Crystals that contain arsenic, calculated Debye temperature and elastic constant C12

This table gives 11 crystals that contain arsenic with their Debye temperature and elastic constant C12, calculated in SevenNet with SevenNet-0.

```
crystal            elastic Debye temperature (K)  C12 (GPa)
Na6BiAs (P-6m2)                           151.56      17.58
Ga4As3P (P-43m)                           286.20      48.91
AlGaSbAs (R3m)                            234.89      34.95
AlGaBAs3 (P3m1)                           325.80      47.84
Ag3AsO3 (R3c)                             221.14      47.81
GaIn6As7 (R3m)                            199.06      31.54
Al5GaAs2N4 (P31m)                         412.86      81.00
In4Sb2AsP (R3m)                           162.31      29.63
Li2NbAsO6 (R3)                            372.86      92.25
CaAlAsO (P6_3mc)                          368.13      34.75
In4SbAsP2 (P-42m)                         193.04      35.72
```

The highest elastic constant C12 belongs to Li2NbAsO6 (92.25 GPa), the lowest elastic constant C12 to Na6BiAs (17.58 GPa). On the whole, elastic constant C12 follows Debye temperature: the higher the Debye temperature, the higher the elastic constant C12, with exceptions. CaAlAsO and Ag3AsO3 go against this: CaAlAsO has the higher Debye temperature (368.13 K against 221.14 K) but the lower elastic constant C12 (34.75 GPa against 47.81 GPa). Li2NbAsO6 and CaAlAsO differ little in Debye temperature, 372.86 K against 368.13 K, yet clearly in elastic constant C12, 92.25 GPa against 34.75 GPa.